In this experiment the volume per atom, density, band gap and effective electron mass of 9 crystals that contain germanium were computed with r2SCAN, and VASP was used for all runs. The table collects the results.

```
crystal       structure  volume per atom (Å³)  density (g/cm³)  band gap (eV)  electron mass (mₑ)
SrGe2O5             P-1                12.023             5.40           3.10               0.342
Cd2Ge2AsP3           C2                23.135             4.83           0.93               0.078
Mg2Ge2SbAs2P         C2                25.456             4.05           1.08               0.131
Ti2SiGeO8          C2/m                 9.514             4.72           1.59               0.737
Ge3Sn3N8             C2                13.039             6.24           0.98               0.144
ZrTi2GeO8            Pm                17.179             3.12           3.40               1.730
Ge5SnC6              Cm                12.612             6.08           1.66               0.321
Ga2CdGeAs4        I-42m                24.009             5.40           0.42               0.029
ZrHf2GeO8         P-42m                10.639             8.44           4.46               1.649
```

The band gap spans from 0.42 eV for Ga2CdGeAs4 to 4.46 eV for ZrHf2GeO8. In most pairs of crystals, the one with the larger band gap also has the larger effective electron mass. The tendency does not hold for SrGe2O5 compared with Ti2SiGeO8. With 3.10 eV its band gap is larger than the 1.59 eV of Ti2SiGeO8, while its effective electron mass of 0.342 mₑ is smaller than 0.737 mₑ. A mean band gap of 3.14 eV is found for the 4 crystals that contain oxygen, compared with 1.01 eV for all others.